## Formation energies of crystals that contain phosphorus

The workflow computed formation energies for 12 crystals that contain phosphorus. It used PBE as the method and GPAW as the program. The results are collected in the following table. The mean atomic mass is not a calculated result. It follows directly from the chemical formula.

```
crystal             mean atomic mass (u)  formation energy (eV/atom)
Hg2PBr (R3m)                      128.01                     -0.1626
Hf2PN (R-3m)                      100.49                     -1.3390
Ta3Nb3As2P4 (Pmm2)                 91.28                     -0.8696
In3SbP2 (P3m1)                     88.03                     -0.1630
TaWMo2P4 (Pmm2)                    85.07                     -0.6799
Hf4Ni3P8 (P-4m2)                   75.86                     -0.9140
CeFeCoP2 (I-4m2)                   63.37                     -0.9980
Y4P3S (Pm-3m)                      60.08                     -1.8367
Al3InAs2P2 (Pm)                    50.94                     -0.4687
K4P3Br3 (Cm)                       48.90                     -0.9523
Al2InP3 (Cmc2_1)                   43.62                     -0.5068
NiP2 (C2/c)                        40.21                     -0.3897
```

Knowing the mean atomic mass of a crystal in this table says little about its formation energy. The formation energy ranges from -1.8367 eV/atom for Y4P3S to -0.1626 eV/atom for Hg2PBr.